Results for sheets that contain antimony: in-plane Young's modulus and mean nearest-neighbour distance

For 6 sheets that contain antimony, the in-plane Young's modulus and mean nearest-neighbour distance were calculated with LDA using GPAW, and the results are collected in the table below.

| crystal | in-plane Young's modulus (N/m) | mean nearest-neighbour distance (Å) |
|---|---|---|
| GeSb2S4 | 101.2 | 2.6144 |
| GeSb2Te3S | 89.5 | 2.8337 |
| Sb2S3 | 75.9 | 2.6735 |
| PbSb2Te2Se2 | 75.7 | 2.9060 |
| Sb2Se3 | 70.3 | 2.7957 |
| Sb2Te3 | 61.4 | 2.9829 |

Of the crystals listed, Sb2Te3 has the largest mean nearest-neighbour distance (2.9829 Å) and GeSb2S4 the smallest (2.6144 Å). On the whole, the mean nearest-neighbour distance tends to fall as the in-plane Young's modulus rises. For GeSb2Te3S and Sb2S3 the pattern is reversed: GeSb2Te3S has the higher in-plane Young's modulus (89.5 N/m vs 75.9 N/m) but the larger mean nearest-neighbour distance (2.8337 Å vs 2.6735 Å).